## On the Fermi velocity, degree of spin polarisation near the Fermi level and density of states near the Fermi level of crystals of four elements

Using CP2K with PBE, we computed Fermi velocity, degree of spin polarisation near the Fermi level and density of states near the Fermi level for 6 crystals of four elements. The values follow. The geometries come from an earlier LDA relaxation. Only the mean atomic mass is not a calculated quantity, as it is set by the formula.

```
crystal   structure  mean Fermi velocity (×10⁵ m/s)  degree of spin polarisation (%)  DOS within 0.2 eV of the Fermi level (states/eV per atom)  mean atomic mass (u)
TiFeNiRe       P4mm                           1.984                             2.02                                                      1.141                    87
CsTiSeO        Pmm2                           2.216                            66.46                                                      0.490                    69
CsTiSeS        Pmm2                           1.344                            90.25                                                      0.607                    73
KTiSeS         Pmm2                           1.233                            93.27                                                      0.567                    49
RbTiSeS        Pmm2                           1.262                            94.09                                                      0.574                    61
CsTiTeSe       Pmm2                           1.180                            99.04                                                      0.645                    97
```

The highest degree of spin polarisation near the Fermi level belongs to CsTiTeSe (99.04 %), the lowest to TiFeNiRe (2.02 %). A higher degree of spin polarisation near the Fermi level mostly goes with a lower Fermi velocity. One case against the tendency is CsTiSeO versus TiFeNiRe: degree of spin polarisation near the Fermi level 66.46 % against 2.02 %, but Fermi velocity 2.216 ×10⁵ m/s against 1.984 ×10⁵ m/s, so the Fermi velocity of CsTiSeO is higher. The series KTiSeS 93.27 %, RbTiSeS 94.09 %, CsTiSeS 90.25 % gives a degree of spin polarisation near the Fermi level that rises at some steps and falls at others.